The table that follows gathers 14 crystals of space group Cm together with their volume per atom and formation energy. The values are not measured but calculated, with PBEsol as implemented in VASP 6.6.1.

```
crystal        volume per atom (Å³)  formation energy (eV/atom)
AlGaInBP4                    18.984                       -0.21
Cd3Hg3Te3Se2S                30.878                       -0.28
Zn5CdSe2S4                   21.080                       -0.72
AlGa3Bi2As2                  26.924                       -0.09
Hf3Nb3C2N4                   11.145                       -1.39
Al2B3P4N                     15.349                       -0.18
MgHg3Te4                     34.333                       -0.30
AlGa2InSb4                   30.207                       -0.08
Al5Ga3Sb4As4                 26.407                       -0.07
NaLi2Sc3N3Cl3                14.690                       -1.67
Hf2SnPb3O9                   13.991                       -2.28
MgZn3Hg2Se6                  25.015                       -0.59
CoNi4Pt3Si8                  12.937                       -0.66
TaNbWP3                      15.061                       -0.88
```

I find that volume per atom and formation energy tend to rise together: where the volume per atom is larger, the formation energy is usually higher as well. Consider MgHg3Te4 and Al5Ga3Sb4As4. The volume per atom is 34.333 Å³ for MgHg3Te4 and 26.407 Å³ for Al5Ga3Sb4As4, so MgHg3Te4 has the larger volume per atom. Its formation energy, however, is lower: -0.30 eV/atom, as against -0.07 eV/atom. Among the crystals that contain aluminium, of which there are 5, the formation energy averages -0.13 eV/atom, while among the rest it averages -0.97 eV/atom. The formation energy ranges from -2.28 eV/atom for Hf2SnPb3O9 to -0.07 eV/atom for Al5Ga3Sb4As4.